The table lists the substitution energy and distance to the site's neighbours of 13 point defects in crystals that contain cadmium, calculated with r2SCAN in VASP.

```
crystal       crystal structure                      defect  substitution energy (eV)  mean distance to neighbours (Å)
SrCd                  CsCl type  Ca-doped, cell of 32 atoms                     0.021                           3.4146
Cd2HgTe2S                  P3m1  Br-doped, cell of 24 atoms                    -0.002                           2.9981
CdS                   rock salt  Er-doped, cell of 32 atoms                    -3.409                           2.7599
Cd3Hg2Te3Se2                R3m  Sb-doped, cell of 30 atoms                     1.690                           2.7540
Cd3Hg3Te4S2                  Pm  Sb-doped, cell of 24 atoms                     1.380                           2.7509
CdTe                zinc blende  Al-doped, cell of 32 atoms                     1.200                           2.6788
CdAs2                    I4_122  Hf-doped, cell of 24 atoms                     0.925                           2.6441
Cd6SeS5                      Cm  In-doped, cell of 36 atoms                     0.960                           2.6027
HgCdTe2                   P-4m2  As-doped, cell of 32 atoms                     1.172                           2.5853
CdZnS2                     P3m1  Se-doped, cell of 36 atoms                     0.120                           2.5223
CdO                   rock salt   F-doped, cell of 32 atoms                    -1.140                           2.4505
CdSb2O6                   P-31m  Mo-doped, cell of 27 atoms                    -0.915                           1.9750
Zn2CdO3                  Cmc2_1  Ga-doped, cell of 24 atoms                    -0.589                           1.8901
```

There is no evident relation between distance to the site's neighbours and substitution energy in these data.

Only neutral defects are considered, and atoms are exchanged with the pure elements in computing their energies.